**Worked example with crystals that contain aluminium: volume per atom and transverse speed of sound**

Below you will find 11 crystals that contain aluminium. Their volume per atom and transverse speed of sound were calculated with PET-MAD-S 1.6+D3(BJ), and UPET 0.3.1 was the program used.

\begin{tabular}{lrrr}
\hline
crystal & structure & volume per atom (Å³) & transverse speed of sound (km/s) \\
\hline
Sc2Al2GaN5 & R-3m & 9.54 & 5.90 \\
Al4GaN5 & R3m & 10.53 & 5.73 \\
YSc2Al3N6 & P2/m & 10.78 & 5.73 \\
Al4RuOs & C2/m & 13.61 & 3.99 \\
Al2Cu2TeSeS2 & P1 & 20.82 & 2.59 \\
Al3As2P & P3m1 & 21.78 & 3.57 \\
AlGa4As5 & I-4 & 22.47 & 2.85 \\
AlCd2AgSe4 & I-42m & 26.17 & 1.73 \\
AlGa2Sb2As & Imm2 & 26.46 & 2.57 \\
AlGa3TlSb5 & R3m & 30.15 & 2.05 \\
AlGaIn3Sb5 & Cm & 32.00 & 2.06 \\
\hline
\end{tabular}

Next, compare volume per atom and transverse speed of sound. In this table, a larger volume per atom usually goes along with a lower transverse speed of sound. Not every pair follows it. Compare AlGaIn3Sb5 and AlCd2AgSe4: the volume per atom of AlGaIn3Sb5 is 32.00 Å³, that of AlCd2AgSe4 is 26.17 Å³, but for the transverse speed of sound we find 2.06 km/s for AlGaIn3Sb5 and 1.73 km/s for AlCd2AgSe4, so the transverse speed of sound of AlGaIn3Sb5 is higher.